**Distance to the site's neighbours and maximum gap near the Fermi level across a set of point defects in crystals that contain gallium**

Here we look at 8 point defects in crystals that contain gallium. For each one, the distance to the site's neighbours and maximum gap near the Fermi level were computed with PBEsol, using Quantum ESPRESSO 7.5, and the results are collected in the table.

| crystal | crystal structure | defect | mean distance to neighbours (Å) | max. gap near the Fermi level (eV) |
|---|---|---|---|---|
| Al5GaN6 | P3m1 | 20% Si | 1.853 | 2.699 |
| Ga2InN3 | Cmc2_1 | Al-doped, cell of 24 atoms | 1.932 | 1.165 |
| Ga3AlN4 | Cm | 16.7% Zn | 1.983 | 1.948 |
| Ga3InN4 | P3m1 | O-doped, cell of 32 atoms | 2.095 | 0.631 |
| GaInAsP | Pmm2 | C-doped, cell of 32 atoms | 2.110 | 0.230 |
| InGaZnO4 | R3m | Pb-doped, cell of 28 atoms | 2.160 | 0.526 |
| GaP | zinc blende | 12.5% Ge | 2.395 | 0.917 |
| Ga2In2AsP3 | Pmm2 | 8.33% Ge | 2.496 | 0.296 |

For maximum gap near the Fermi level, the table runs from 0.230 eV for C-doped GaInAsP up to 2.699 eV for Al5GaN6 with 20% Si. Sort the rows by maximum gap near the Fermi level and the distance to the site's neighbours mostly drops as you go, so a larger maximum gap near the Fermi level usually means a smaller distance to the site's neighbours.

Not every pair follows this rule. GaP with 12.5% Ge has a larger maximum gap near the Fermi level than C-doped GaInAsP (0.917 eV against 0.230 eV), yet its distance to the site's neighbours is larger: 2.395 Å against 2.110 Å. If we take only the crystals that contain indium, there are 5 of them, and their mean maximum gap near the Fermi level is 0.570 eV. The remaining ones come to 1.855 eV.